## Table of Young's modulus, volume per atom and bulk modulus for crystals of space group P3m1

The following table holds calculated Young's modulus, volume per atom and bulk modulus for 13 crystals of space group P3m1. We run all calculations with PET-MAD-S 1.6+D3(BJ) in UPET.

```
crystal     Young's modulus (GPa)  volume per atom (Å³)  bulk modulus (GPa)
CsRbSnF6                    38.88                  17.7                  29
TiSn2Se2S4                  58.74                  22.6                  40
AlInAsP                     85.60                  23.9                  68
Al4GaInAs6                  93.67                  23.4                  68
AlGa2InSe4                  49.49                  25.5                  34
Al3Sb2As                    77.94                  26.9                  57
Mg3CdSeS3                   50.44                  23.8                  57
YAgSe2                      36.39                  25.9                  57
Sn3Se2S4                    54.72                  23.9                  39
Ga4Se3S                     53.76                  23.6                  36
PTeI                        39.64                  29.6                  26
ZrHf2Se3S3                  56.73                  23.9                  33
MgBeHgS3                    57.04                  20.5                  65
```

PTeI shows the largest volume per atom in the table, at 29.6 Å³, while CsRbSnF6 has the smallest, at 17.7 Å³. Across the table, volume per atom and Young's modulus vary without a clear pattern between them. For the 3 crystals that contain tin, the mean volume per atom is 21.4 Å³. For all others it is 24.7 Å³.